### The calculated minimum direct gap and mean nearest-neighbour distance of a set of sheets that contain tellurium

Here are 6 sheets that contain tellurium, each with its minimum direct gap and mean nearest-neighbour distance as calculated using PBE+D3 in VASP 6.6.1.

| crystal | form | minimum direct gap (eV) | mean nearest-neighbour distance (Å) |
|---|---|---|---|
| GaInTe2 | single layer | 1.3 | 2.70 |
| GaTlTe2 | single layer | 0.5 | 2.73 |
| BiTeCl | 3 layers | 0.4 | 2.98 |
| Bi2Te2Se | 3 layers | 0.4 | 3.07 |
| BiSbTe3 | parallel, Te over Te | 0.8 | 3.07 |
| Bi2Te3 | single layer | 1.3 | 3.11 |

No crystal in the table has a mean nearest-neighbour distance above that of Bi2Te3, which comes to 3.11 Å, and none falls below that of GaInTe2, at 2.70 Å. As far as this table goes, the mean nearest-neighbour distance and the minimum direct gap seem to be unrelated.